## Calculated values: density and elastic constant C33 of crystals of space group R-3m that contain bromine

Listed here are 10 crystals of space group R-3m that contain bromine together with their density and elastic constant C33. All values were obtained from PET-MAD-S 1.6 calculations carried out in UPET.

\begin{tabular}{lrr}
\hline
crystal & density (g/cm³) & C33 (GPa) \\
\hline
K4BrCl3 & 2.205 & 27.64 \\
Li4BrN & 2.450 & 77.77 \\
Cs3RbI2Br2 & 3.626 & 12.19 \\
Sr2PBr & 3.732 & 45.50 \\
Ga2SbBr & 5.552 & 54.12 \\
CuBiBr4 & 5.738 & 27.41 \\
Tl2BrCl & 6.177 & 22.06 \\
Ag2BrF & 6.966 & 49.77 \\
Ag4AsBr & 7.240 & 30.79 \\
Pb2BrN & 8.783 & 104.31 \\
\hline
\end{tabular}

At 8.783 g/cm³, Pb2BrN has the highest density in the table, and K4BrCl3, at 2.205 g/cm³, has the lowest. Within this set, the elastic constant C33 does not follow the density in any recognizable way.